Table of density, mean nearest-neighbour distance and band gap for crystals of space group Cm

For 12 crystals of space group Cm, the density, mean nearest-neighbour distance and band gap were calculated with r2SCAN. The calculations were run in VASP, and the results are collected in the table. Unlike the other columns, the mean atomic mass follows directly from the formula.

\begin{tabular}{lrrrr}
\hline
crystal & density (g/cm³) & mean nearest-neighbour distance (Å) & mean atomic mass (u) & band gap (eV) \\
\hline
Pb6Te3Se2S & 7.95 & 3.09 & 151.33 & 0.89 \\
TaWN2 & 13.30 & 2.01 & 98.20 & 0.00 \\
Hf2TaN3 & 13.96 & 2.24 & 96.66 & 0.00 \\
GeSnSb2Se5 & 5.45 & 2.66 & 92.19 & 0.00 \\
AlGa4Sb5 & 5.24 & 2.65 & 91.47 & 0.50 \\
Ge2TeS & 5.11 & 2.58 & 76.23 & 0.43 \\
LuScIn2N4 & 8.33 & 2.29 & 63.20 & 1.69 \\
Ta3NbO10 & 6.81 & 1.93 & 56.84 & 2.36 \\
Si5GeSnC3 & 4.11 & 1.99 & 36.78 & 0.00 \\
CaMgMo2N6 & 4.04 & 1.82 & 34.03 & 0.49 \\
YSc3AlN5 & 4.61 & 2.17 & 32.08 & 0.66 \\
AlB5P2N4 & 2.44 & 1.52 & 16.58 & 0.46 \\
\hline
\end{tabular}

When the crystals are compared by density, those with the higher values are mostly found to have a higher mean atomic mass too. An exception is found for LuScIn2N4 and GeSnSb2Se5: the density of LuScIn2N4 is higher (8.33 g/cm³ against 5.45 g/cm³), yet its mean atomic mass is lower (63.20 u against 92.19 u). The lower density of GeSnSb2Se5 compared with LuScIn2N4 comes from the room its atoms take up: 28.11 Å³ per atom, against 12.60 Å³. Its atoms are heavier, but density is the mean atomic mass over the volume per atom, and here the difference in volume dominates. Averaged over the 3 crystals that contain tantalum, the density is 11.36 g/cm³. For the remaining crystals, the average is 5.25 g/cm³. Of all crystals in the table, AlB5P2N4 has the lowest density (2.44 g/cm³) and Hf2TaN3 the highest (13.96 g/cm³).